Overview of mean nearest-neighbour distance, density and maximum atomic spin moment in crystals of space group P6/mmm

Below are the mean nearest-neighbour distance, density and maximum atomic spin moment of 8 crystals of space group P6/mmm. All values come from r2SCAN calculations run in VASP 6.6.1.

```
crystal,mean nearest-neighbour distance (Å),density (g/cm³),max. spin moment of an atom (μB)
CrB2,1.92,5.2,2.2
MgMn6Ge6,2.55,7.1,2.5
MgMn6Sn6,2.83,7.1,3.6
ZrRu6Si6,2.44,7.7,0.3
YCo5,2.49,7.7,1.8
FeSn,2.68,7.9,2.6
ZrFe6Ge6,2.54,7.9,2.5
VCo6Ge6,2.43,8.4,2.3
```

As a rule, the mean nearest-neighbour distance rises as the maximum atomic spin moment rises, although individual crystals deviate. The tendency does not hold for CrB2 and ZrRu6Si6. Although CrB2 has a larger maximum atomic spin moment (2.2 μB against 0.3 μB), its mean nearest-neighbour distance is smaller (1.92 Å against 2.44 Å). At 2.83 Å, the mean nearest-neighbour distance of MgMn6Sn6 is the largest in the set. The mean nearest-neighbour distance of CrB2, 1.92 Å, is the smallest.